Sheets that contain selenium compared by minimum direct gap and mean nearest-neighbour distance

PBEsol+D3(BJ) calculations in SIESTA gave the minimum direct gap and mean nearest-neighbour distance listed here for 8 sheets that contain selenium.

```
crystal                         form  minimum direct gap (eV)  mean nearest-neighbour distance (Å)
Bi2Se3                      3 layers                     0.38                                2.895
BiSbSe3                     2 layers                     0.43                                2.863
SnSeS                   single layer                     0.89                                2.626
SnSe2                       2 layers                     0.92                                2.728
Ga2In2TeSe3             single layer                     1.25                                2.535
In4TeSe2S               single layer                     1.56                                2.633
GaInSe2                 single layer                     1.80                                2.558
GaSe         turned 180°, Se over Se                     1.93                                2.447
```

Where the mean nearest-neighbour distance is larger, the minimum direct gap tends to be smaller. SnSe2 goes against this: its mean nearest-neighbour distance is larger than that of SnSeS (2.728 Å against 2.626 Å), yet its minimum direct gap is larger (0.92 eV against 0.89 eV). With mean nearest-neighbour distance 2.626 Å for SnSeS and 2.633 Å for In4TeSe2S, the two are close, yet their minimum direct gaps differ clearly: 0.89 eV against 1.56 eV.